For 9 crystals of four elements, the effective hole mass and band gap were computed with PW91. The program used was GPAW. The table summarises the results. Before these calculations were made, the structures were relaxed with PBEsol. Only the mean atomic mass is not a calculated quantity here, as it follows from the formula.

```
crystal       structure  mean atomic mass (u)  hole mass (mₑ)  band gap (eV)
Mg2SiGeN4          P2_1                  25.7            1.62          3.518
MgTeH2O5           C2/c                  26.0            2.78          2.522
SiGe2SnO8          Imm2                  35.0            1.36          1.563
LaYAl2O6            R32                  37.8            1.00          4.593
ScAlInN3           I4mm                  38.1            0.68          0.819
NaMgHI2            P2/m                  60.4            0.73          2.369
Al4Ga2Sb3As3         Pm                  69.8            0.14          0.452
Zn3PbTe2Se2          Cm                 102.1            0.58          0.809
Hg3PbTe2Se2          Cm                 152.8            0.68          0.334
```

The table suggests an inverse connection between mean atomic mass and effective hole mass. Crystals with a higher mean atomic mass usually show a smaller effective hole mass. The trend does not hold for Hg3PbTe2Se2 and Al4Ga2Sb3As3. Although the mean atomic mass of Hg3PbTe2Se2 is higher (152.8 u compared with 69.8 u), its effective hole mass of 0.68 mₑ is larger than the 0.14 mₑ of Al4Ga2Sb3As3. It is useful to divide the table into two groups. For the 3 crystals that contain oxygen, the mean effective hole mass is 1.71 mₑ. For the other crystals it is 0.74 mₑ. The effective hole mass ranges from 0.14 mₑ for Al4Ga2Sb3As3 to 2.78 mₑ for MgTeH2O5.

It should be kept in mind that such calculations cannot show whether every one of these crystals can be made, and some of them exist only on paper.